All values in the table were calculated with PBE+U in SIESTA 5.4.2 and give the electron affinity, minimum direct gap and ionisation energy of 6 films that contain oxygen. Structural relaxation was carried out beforehand with PBEsol.

| crystal | crystal structure | film | electron affinity (eV) | minimum direct gap (eV) | ionisation energy (eV) |
|---|---|---|---|---|---|
| ZrTiO4(100) | Pmn2_1 | 3.9 Å | 2.86 | 4.426 | 7.28 |
| AlCoO3(11-20) | R-3 | 9.6 Å | 5.57 | 0.691 | 6.26 |
| ScIn2Cu3O6(010) | C2/m | 9.8 Å | 3.61 | 0.874 | 4.49 |
| LiCoO2(11-20) | P6_3mc | 7.0 Å | 4.26 | 0.533 | 4.70 |
| HfTiO4(110) | C2/m | 7.2 Å | 3.43 | 3.868 | 7.27 |
| V2O5(010) | Pmmn | 11.5 Å | 4.83 | 1.897 | 6.34 |

- ZrTiO4(100) has the highest ionisation energy in the table (7.28 eV), and ScIn2Cu3O6(010) has the lowest ionisation energy (4.49 eV).
- The crystals with a larger minimum direct gap mostly also have a higher ionisation energy.
- One exception is ScIn2Cu3O6(010), whose minimum direct gap (0.874 eV) is larger than that of AlCoO3(11-20) (0.691 eV) while its ionisation energy (4.49 eV) is lower than that of AlCoO3(11-20) (6.26 eV).